# Calculated mean nearest-neighbour distance, elastic constant C12 and elastic constant C11 of crystals with the fluorite structure

The table below lists the mean nearest-neighbour distance, elastic constant C12 and elastic constant C11 of 14 crystals with the fluorite structure, calculated with SevenNet-0 in SevenNet. Mean atomic masses were obtained from the formulas, not from the calculations.

\begin{tabular}{lrrrr}
\hline
crystal & mean nearest-neighbour distance (Å) & C12 (GPa) & mean atomic mass (u) & C11 (GPa) \\
\hline
AuBi2 & 3.0619 & 58 & 205.0 & 83 \\
SrCl2 & 3.0532 & 20 & 52.8 & 71 \\
GeSn2 & 3.0190 & 37 & 103.3 & 41 \\
AuSb2 & 2.9795 & 68 & 146.8 & 85 \\
BaF2 & 2.7169 & 45 & 58.4 & 97 \\
NiGe2 & 2.4894 & 87 & 68.0 & 127 \\
IrSi2 & 2.4792 & 181 & 82.8 & 181 \\
RuSi2 & 2.4634 & 159 & 52.4 & 113 \\
CoRh2 & 2.4384 & 125 & 88.3 & 204 \\
CdF2 & 2.3743 & 59 & 50.1 & 147 \\
CoNi2 & 2.3309 & 144 & 58.8 & 143 \\
SnO2 & 2.2282 & 73 & 50.2 & 436 \\
MgF2 & 2.1702 & 34 & 20.8 & 230 \\
TiO2 & 2.0885 & 113 & 26.6 & 566 \\
\hline
\end{tabular}

On the whole, the elastic constant C11 runs against the mean nearest-neighbour distance, with a larger mean nearest-neighbour distance usually accompanied by a lower elastic constant C11. Compared with GeSn2, AuBi2 has the larger mean nearest-neighbour distance (3.0619 Å against 3.0190 Å), but its elastic constant C11, 83 GPa, is higher than the 41 GPa of GeSn2. Among these crystals, the largest mean nearest-neighbour distance belongs to AuBi2, at 3.0619 Å, and the smallest to TiO2, at 2.0885 Å.